Computed densities of states near the Fermi level, crystals that contain vanadium

For 8 crystals that contain vanadium I calculated the densities of states near the Fermi level with optB86b-vdW, using VASP. The results are in the table. The structures were relaxed beforehand with r2SCAN, not with the method used here. Mean atomic mass is taken from the formula and is not an output of the runs.

| crystal | structure | DOS within 0.2 eV of the Fermi level (states/eV per atom) | mean atomic mass (u) |
|---|---|---|---|
| VRh8 | I4/mmm | 1.111 | 97.14 |
| V3Cu2 | I4/mmm | 0.753 | 55.98 |
| HfTi2VSi4 | Pmmm | 0.594 | 54.69 |
| V7Cu | I4/mmm | 1.244 | 52.52 |
| V7Ni | I4/mmm | 1.002 | 51.91 |
| Nb3VC2N2 | R3m | 0.529 | 47.71 |
| Zr3VC2N2 | R3m | 0.367 | 47.08 |
| Ti3VC2N2 | R3m | 0.433 | 30.82 |

The density of states near the Fermi level ranges from 0.367 states/eV per atom for Zr3VC2N2 to 1.244 states/eV per atom for V7Cu. Sorting by density of states near the Fermi level roughly sorts by mean atomic mass too, since higher densities of states near the Fermi level tend to come with higher mean atomic masses. I note V7Cu against V3Cu2 as an exception: the density of states near the Fermi level is 1.244 states/eV per atom vs. 0.753 states/eV per atom, so the density of states near the Fermi level of V7Cu is higher, while its mean atomic mass, 52.52 u, is lower than the 55.98 u I get for V3Cu2. Taking only the 3 crystals that contain carbon, I get a mean density of states near the Fermi level of 0.443 states/eV per atom, against 0.941 states/eV per atom for all other entries.